## Computed surface energy and band gap for a set of films with (001) faces that contain oxygen

For 11 films with (001) faces that contain oxygen, the surface energy and band gap are given in the following table. The values were obtained from calculations with PBE in Quantum ESPRESSO.

```json
[
  {"crystal": "MgO(001)", "crystal structure": "Pm-3n", "film": "3.8 Å", "surface energy (J/m²)": 2.254, "band gap (eV)": 0.00},
  {"crystal": "TiFe2O5(001)", "crystal structure": "Cmcm", "film": "10.1 Å", "surface energy (J/m²)": 0.669, "band gap (eV)": 0.00},
  {"crystal": "SiGeO4(001)", "crystal structure": "P2_1/c", "film": "7.1 Å", "surface energy (J/m²)": 1.360, "band gap (eV)": 3.04},
  {"crystal": "SiO2(001)", "crystal structure": "P4_12_12", "film": "8.9 Å", "surface energy (J/m²)": 1.883, "band gap (eV)": 3.63},
  {"crystal": "IrO2(001)", "crystal structure": "rutile", "film": "8.0 Å", "surface energy (J/m²)": 2.433, "band gap (eV)": 0.00},
  {"crystal": "Ba2TiO4(001)", "crystal structure": "I4/mmm", "film": "13.5 Å", "surface energy (J/m²)": 0.336, "band gap (eV)": 1.85},
  {"crystal": "MgSiO3(001)", "crystal structure": "C2/c", "film": "7.4 Å", "surface energy (J/m²)": 1.394, "band gap (eV)": 2.60},
  {"crystal": "HfTiO4(001)", "crystal structure": "C2/m", "film": "13.0 Å", "surface energy (J/m²)": 1.121, "band gap (eV)": 3.09},
  {"crystal": "SnSiO4(001)", "crystal structure": "P-42_1m", "film": "11.9 Å", "surface energy (J/m²)": 2.313, "band gap (eV)": 0.00},
  {"crystal": "HfSnO4(001)", "crystal structure": "P2/c", "film": "7.9 Å", "surface energy (J/m²)": 1.190, "band gap (eV)": 2.10},
  {"crystal": "Fe2NiO3(001)", "crystal structure": "I4/mmm", "film": "13.0 Å", "surface energy (J/m²)": 0.111, "band gap (eV)": 0.00}
]
```

For IrO2(001), the surface energy is highest in the table, at 2.433 J/m². For Fe2NiO3(001), it is lowest, at 0.111 J/m². From these values, no clear connection between band gap and surface energy can be drawn. If only the 3 crystals that contain titanium are considered, a mean surface energy of 0.709 J/m² is obtained, compared with 1.617 J/m² for the remaining crystals.